**Crystals that contain tin: minimum optical phonon frequency and maximum zone-centre phonon frequency without LO shift**

For 16 crystals that contain tin, the table reports the minimum optical phonon frequency and maximum zone-centre phonon frequency without LO shift, computed at the PBEsol level in the unnamed code. The mean atomic mass is determined by the formula and is therefore independent of the method used.

```json
[
  {"crystal": "SnSiO4", "structure": "P2", "mean atomic mass (u)": 35.1, "min. optical phonon at Γ (cm⁻¹)": 62.2, "max. phonon at Γ, no LO shift (cm⁻¹)": 1045},
  {"crystal": "Sr2HfSnO6", "structure": "I4/m", "mean atomic mass (u)": 56.8, "min. optical phonon at Γ (cm⁻¹)": -78.0, "max. phonon at Γ, no LO shift (cm⁻¹)": 787},
  {"crystal": "CaSnO3", "structure": "R-3", "mean atomic mass (u)": 41.4, "min. optical phonon at Γ (cm⁻¹)": 151.3, "max. phonon at Γ, no LO shift (cm⁻¹)": 601},
  {"crystal": "Si5Sn", "structure": "P-3m1", "mean atomic mass (u)": 43.2, "min. optical phonon at Γ (cm⁻¹)": 41.2, "max. phonon at Γ, no LO shift (cm⁻¹)": 480},
  {"crystal": "CaMg5GeSnO2", "structure": "Amm2", "mean atomic mass (u)": 38.5, "min. optical phonon at Γ (cm⁻¹)": 69.2, "max. phonon at Γ, no LO shift (cm⁻¹)": 417},
  {"crystal": "SnPI", "structure": "Cm", "mean atomic mass (u)": 92.2, "min. optical phonon at Γ (cm⁻¹)": 23.4, "max. phonon at Γ, no LO shift (cm⁻¹)": 329},
  {"crystal": "Cu2ZnSnS4", "structure": "P-42m", "mean atomic mass (u)": 54.9, "min. optical phonon at Γ (cm⁻¹)": 68.7, "max. phonon at Γ, no LO shift (cm⁻¹)": 320},
  {"crystal": "Sc2FeGe2Sn4", "structure": "I4/mmm", "mean atomic mass (u)": 85.1, "min. optical phonon at Γ (cm⁻¹)": 46.4, "max. phonon at Γ, no LO shift (cm⁻¹)": 255},
  {"crystal": "Cu4PdSn", "structure": "C2", "mean atomic mass (u)": 79.9, "min. optical phonon at Γ (cm⁻¹)": 84.3, "max. phonon at Γ, no LO shift (cm⁻¹)": 237},
  {"crystal": "AuSnAs", "structure": "C2", "mean atomic mass (u)": 130.2, "min. optical phonon at Γ (cm⁻¹)": 40.0, "max. phonon at Γ, no LO shift (cm⁻¹)": 235},
  {"crystal": "CoNiPd4Sn2", "structure": "Pmmm", "mean atomic mass (u)": 97.6, "min. optical phonon at Γ (cm⁻¹)": 96.2, "max. phonon at Γ, no LO shift (cm⁻¹)": 230},
  {"crystal": "Cu2AuSn3", "structure": "C2/m", "mean atomic mass (u)": 113.4, "min. optical phonon at Γ (cm⁻¹)": 33.2, "max. phonon at Γ, no LO shift (cm⁻¹)": 229},
  {"crystal": "PbSnS2", "structure": "R-3m", "mean atomic mass (u)": 97.5, "min. optical phonon at Γ (cm⁻¹)": 47.8, "max. phonon at Γ, no LO shift (cm⁻¹)": 227},
  {"crystal": "Cu2Sn3", "structure": "P-3m1", "mean atomic mass (u)": 96.6, "min. optical phonon at Γ (cm⁻¹)": 63.2, "max. phonon at Γ, no LO shift (cm⁻¹)": 167},
  {"crystal": "EuSn3", "structure": "Cu3Au type", "mean atomic mass (u)": 127.0, "min. optical phonon at Γ (cm⁻¹)": 53.5, "max. phonon at Γ, no LO shift (cm⁻¹)": 136},
  {"crystal": "AuSn2Sb2", "structure": "Aea2", "mean atomic mass (u)": 135.6, "min. optical phonon at Γ (cm⁻¹)": 14.1, "max. phonon at Γ, no LO shift (cm⁻¹)": 126}
]
```

The maximum zone-centre phonon frequency without LO shift ranges from 126 cm⁻¹ for AuSn2Sb2 to 1045 cm⁻¹ for SnSiO4. Crystals with a higher mean atomic mass tend to have a lower maximum zone-centre phonon frequency without LO shift, although the relation is not strict. One case that departs from this is AuSnAs, whose mean atomic mass of 130.2 u exceeds the 96.6 u of Cu2Sn3, while its maximum zone-centre phonon frequency without LO shift of 235 cm⁻¹ is higher than the 167 cm⁻¹ of Cu2Sn3. A second departure from the tendency appears in the comparison of Sr2HfSnO6 with CaMg5GeSnO2. Here Sr2HfSnO6 has the higher mean atomic mass (56.8 u versus 38.5 u), whereas its maximum zone-centre phonon frequency without LO shift, 787 cm⁻¹, is higher than the 417 cm⁻¹ computed for CaMg5GeSnO2. The 4 crystals that contain oxygen have a mean maximum zone-centre phonon frequency without LO shift of 712 cm⁻¹, compared with 248 cm⁻¹ for the others.

A negative value in the phonon frequency column represents an imaginary frequency. Its presence shows that the structure is not stable in this form.